### Computed values of Debye temperature, density and elastic constant C33 in crystals that contain magnesium

UPET was used with PET-OMat-S to calculate Debye temperature, density and elastic constant C33. The calculations cover 18 crystals that contain magnesium. The table below gives the results. The mean atomic mass is not a calculated result. It follows directly from the chemical formula.

| crystal | elastic Debye temperature (K) | density (g/cm³) | C33 (GPa) | mean atomic mass (u) |
|---|---|---|---|---|
| MgO (wurtzite) | 597 | 2.742 | 126.46 | 20.15 |
| MgGeP2 (I-42d) | 396 | 2.921 | 80.30 | 39.72 |
| MgSnN2 (R-3m) | 613 | 6.146 | 315.25 | 42.76 |
| Mg3Se2S (I-4m2) | 273 | 2.840 | 60.26 | 43.82 |
| Mg2Zn5CdS8 (R3m) | 324 | 3.573 | 116.18 | 46.52 |
| MgCd3Co2O6 (P31m) | 303 | 5.469 | 177.90 | 47.95 |
| MgMn6Al3As3 (P-6m2) | 471 | 5.861 | 216.37 | 50.74 |
| Mg5Co9As7 (P-6) | 348 | 6.577 | 166.40 | 56.02 |
| MgVAs2 (P6_3/mmc) | 347 | 5.188 | 155.88 | 56.27 |
| Mg2GaCuSe4 (I-42m) | 258 | 4.184 | 72.07 | 62.22 |
| Mg3SnTe2S2 (P4/mmm) | 285 | 4.305 | 71.31 | 63.87 |
| MgAgSb (P4/nmm) | 190 | 6.156 | 94.04 | 84.64 |
| MgZnTe2 (P-4m2) | 200 | 4.468 | 54.04 | 86.22 |
| Mg3Zn2CdTe6 (P3m1) | 186 | 4.511 | 66.54 | 90.14 |
| MgZn4Te5 (R3m) | 197 | 5.025 | 74.59 | 92.38 |
| Mg3Bi2 (P-3m1) | 161 | 5.689 | 64.33 | 98.17 |
| MgCd2Te3 (I-4m2) | 163 | 4.896 | 43.77 | 105.32 |
| Mg3Hg3Te5Se (P3m1) | 157 | 5.597 | 59.34 | 115.97 |

Crystals with a higher Debye temperature mostly have a lower mean atomic mass. The tendency does not hold for every pair. For Mg5Co9As7, the Debye temperature is higher than for Mg3Se2S (348 K and 273 K), but the mean atomic mass is higher (56.02 u and 43.82 u). The mean Debye temperature is 198 K for the 6 crystals that contain tellurium and 357 K for all others. The Debye temperature is highest for MgSnN2 (613 K) and lowest for Mg3Hg3Te5Se (157 K). Calculations of this kind do not establish that a crystal can be made. Some of the crystals here exist only on paper.